### A table of minimum direct gaps for crystals that contain magnesium

For 10 crystals that contain magnesium, minimum direct gaps were computed with FLEUR at the LDA level and are collected below. Crystal structures were relaxed beforehand with r2SCAN. Mean atomic mass is derived from composition, not from the calculations.

| crystal | minimum direct gap (eV) | mean atomic mass (u) |
|---|---|---|
| MgO (R-3m) | 4.100 | 20.2 |
| MgO (zinc blende) | 3.544 | 20.2 |
| MgO (P4_2/mnm) | 3.429 | 20.2 |
| MgCdSiGeO6 (R3) | 3.280 | 33.3 |
| Mg2GeSnO6 (C2/m) | 2.410 | 33.6 |
| MgCdO2 (R-3m) | 1.799 | 42.2 |
| MgZn4O5 (C2/m) | 1.750 | 36.6 |
| MgZn4O5 (R-3m) | 1.402 | 36.6 |
| MgSiP2 (I-42d) | 1.215 | 28.6 |
| Mg5Te3Se2 (C2/m) | 0.839 | 66.2 |

A larger minimum direct gap mostly goes with a lower mean atomic mass, though not in every case. For MgCdO2 and MgSiP2, the trend is reversed: 1.799 eV against 1.215 eV in minimum direct gap, but 42.2 u against 28.6 u in mean atomic mass, so the mean atomic mass of MgCdO2 is higher. We find the smallest minimum direct gap for Mg5Te3Se2, 0.839 eV, and the largest for MgO (R-3m), 4.100 eV.